The table below lists the minimum direct gap and mean nearest-neighbour distance of 16 crystals that contain zirconium, as calculated with LDA in GPAW. Note the difference in kind: the mean atomic mass comes from the formula, not from the calculations.

| crystal | structure | minimum direct gap (eV) | mean nearest-neighbour distance (Å) | mean atomic mass (u) |
|---|---|---|---|---|
| La2ZrS2N2 | P-6m2 | 0.17 | 2.4563 | 65.9 |
| Zr3Si5C8 | P-4 | 0.30 | 1.9393 | 31.9 |
| Zr3N4 | Fd-3m | 0.61 | 2.1016 | 47.1 |
| ZrS2 | P4_2/nmc | 0.72 | 2.5180 | 51.8 |
| ZrSiC2 | P6_3mc | 0.82 | 1.9574 | 35.8 |
| ZrHfNi2Sn2 | R3m | 0.93 | 2.5863 | 104.1 |
| ZrHfS4 | P-3m1 | 1.29 | 2.5208 | 66.3 |
| ZrPb2O4 | I4/mmm | 1.77 | 2.1305 | 81.4 |
| ZrSnO4 | Cmmm | 2.34 | 2.0528 | 45.7 |
| ZrTiPb2O6 | Fm-3m | 2.39 | 2.1246 | 64.9 |
| PbZrO3 | P4mm | 2.55 | 2.1035 | 69.3 |
| BaCaZr2O6 | P4/mmm | 3.46 | 2.2011 | 45.6 |
| BaZr2PbO6 | Cm | 3.77 | 2.1288 | 62.3 |
| ZrHfO4 | I4_1/a | 4.15 | 2.0489 | 55.6 |
| ZrSiO4 | F-43m | 4.85 | 1.6748 | 30.6 |
| ZrSi2O6 | C2 | 5.43 | 1.6559 | 27.0 |

On the whole, the mean atomic mass is higher where the mean nearest-neighbour distance is larger, though the tendency is not without exceptions. Compare ZrS2 with PbZrO3. The mean nearest-neighbour distance of ZrS2 is 2.5180 Å, that of PbZrO3 2.1035 Å, and yet the mean atomic mass of ZrS2 (51.8 u) is lower than that of PbZrO3 (69.3 u). A similar departure is seen with BaCaZr2O6 and ZrHfO4. The mean nearest-neighbour distance of BaCaZr2O6 is larger than that of ZrHfO4, 2.2011 Å against 2.0489 Å, but its mean atomic mass, 45.6 u, is lower than that of ZrHfO4, which is 55.6 u. Zr3N4 and ZrPb2O4 have nearly the same mean nearest-neighbour distance (2.1016 Å and 2.1305 Å), but clearly different mean atomic mass (47.1 u and 81.4 u).